# A comparison of elastic constant C12 and transverse speed of sound among crystals of space group I-42d

The table below lists the elastic constant C12 and transverse speed of sound of 9 crystals of space group I-42d, all calculated with MACE-MPA-0 in MACE 0.3.16.

| crystal | C12 (GPa) | transverse speed of sound (km/s) |
|---|---|---|
| CdSnAs2 | 44 | 1.6 |
| ZnSnSb2 | 37 | 1.7 |
| CdGeAs2 | 51 | 1.9 |
| MgSnAs2 | 48 | 1.9 |
| MgGeAs2 | 53 | 2.2 |
| CdGeP2 | 63 | 2.3 |
| MgSiAs2 | 63 | 2.7 |
| B2TeC | 98 | 4.4 |
| BeGeN2 | 138 | 5.5 |

Of the crystals listed, BeGeN2 has the highest elastic constant C12 (138 GPa), while the lowest elastic constant C12 belongs to ZnSnSb2 (37 GPa). Sorting the crystals by transverse speed of sound reveals a general tendency for the elastic constant C12 to be higher where the transverse speed of sound is higher. Comparing ZnSnSb2 with CdSnAs2 shows a departure from the tendency: ZnSnSb2 has the higher transverse speed of sound (1.7 km/s versus 1.6 km/s) but the lower elastic constant C12 (37 GPa versus 44 GPa). The elastic constant C12 decreases monotonically along MgSiAs2 63 GPa, MgGeAs2 53 GPa, MgSnAs2 48 GPa, in which one element is replaced by the next heavier member of its group.